# Crystals of space group R3m: volume per atom and Poisson's ratio

This table collects 10 crystals of space group R3m together with their volume per atom and Poisson's ratio. The values come from calculations with PET-OMat-S, run in UPET.

\begin{tabular}{lrr}
\hline
crystal & volume per atom (Å³) & Poisson's ratio \\
\hline
PdSnSb2 & 31.51 & 0.431 \\
In2SbP & 31.36 & 0.295 \\
Al5BiSb4 & 30.84 & 0.256 \\
CdSnAsP & 28.13 & 0.365 \\
AlGaSbP & 25.51 & 0.266 \\
Cu3AsSeS3 & 19.49 & 0.352 \\
TiAl2Ag & 16.83 & 0.326 \\
LiFe3Co3Si2Ge2 & 12.06 & 0.294 \\
Sc2GaIn2N5 & 11.79 & 0.277 \\
CoNi2Cu2 & 11.14 & 0.312 \\
\hline
\end{tabular}

The Poisson's ratio runs from 0.256 for Al5BiSb4 up to 0.431 for PdSnSb2. For this set of crystals, there is no clear link between the volume per atom and the Poisson's ratio. A similar volume per atom does not mean a similar Poisson's ratio: PdSnSb2 and In2SbP have 31.51 Å³ and 31.36 Å³, but 0.431 and 0.295.